Worked example: the mean nearest-neighbour distance, elastic constant C44, entropy at 298 K and elastic constant C11 of crystals with the half-Heusler structure

The table below lists the mean nearest-neighbour distance, elastic constant C44, entropy at 298 K and elastic constant C11 of 19 crystals with the half-Heusler structure. All values were calculated with PBEsol in VASP.

| crystal | mean nearest-neighbour distance (Å) | C44 (GPa) | entropy at 298 K (J/(K·mol of atoms)) | C11 (GPa) |
|---|---|---|---|---|
| VCoSi | 2.322 | 118.19 | 20 | 348.2 |
| TiNiSi | 2.388 | 109.13 | 21 | 288.6 |
| NbFeAs | 2.439 | 98.77 | 25 | 356.4 |
| RuMoSi | 2.492 | 100.11 | 24 | 307.4 |
| ZrNiGe | 2.521 | 85.53 | 28 | 268.9 |
| LiGaSi | 2.529 | 56.77 | 25 | 121.5 |
| AlGaAu | 2.607 | 40.20 | 35 | 129.0 |
| ZrNiSn | 2.628 | 72.11 | 31 | 258.4 |
| ZrPtSi | 2.629 | 78.47 | 29 | 241.2 |
| ZrPtGe | 2.656 | 78.72 | 33 | 224.1 |
| LiMgAs | 2.664 | 38.49 | 26 | 96.7 |
| ScAuGe | 2.685 | 60.93 | 35 | 147.0 |
| LiCdAs | 2.702 | 36.20 | 35 | 89.7 |
| HfPdPb | 2.755 | 60.64 | 40 | 185.5 |
| LuPtSb | 2.795 | 59.20 | 40 | 181.6 |
| CaAuAs | 2.809 | 18.71 | 42 | 97.0 |
| LuAuSn | 2.840 | 53.79 | 42 | 147.7 |
| YAuPb | 2.917 | 41.88 | 44 | 125.6 |
| CaAuBi | 2.966 | 31.15 | 45 | 92.7 |

The elastic constant C11 ranges from 89.7 GPa for LiCdAs to 356.4 GPa for NbFeAs. The table suggests a connection between elastic constant C44 and elastic constant C11. Crystals with a higher elastic constant C44 usually show a higher elastic constant C11 as well. The trend does not hold for TiNiSi and NbFeAs. Although the elastic constant C44 of TiNiSi is higher (109.13 GPa compared with 98.77 GPa), its elastic constant C11 of 288.6 GPa is lower than the 356.4 GPa of NbFeAs.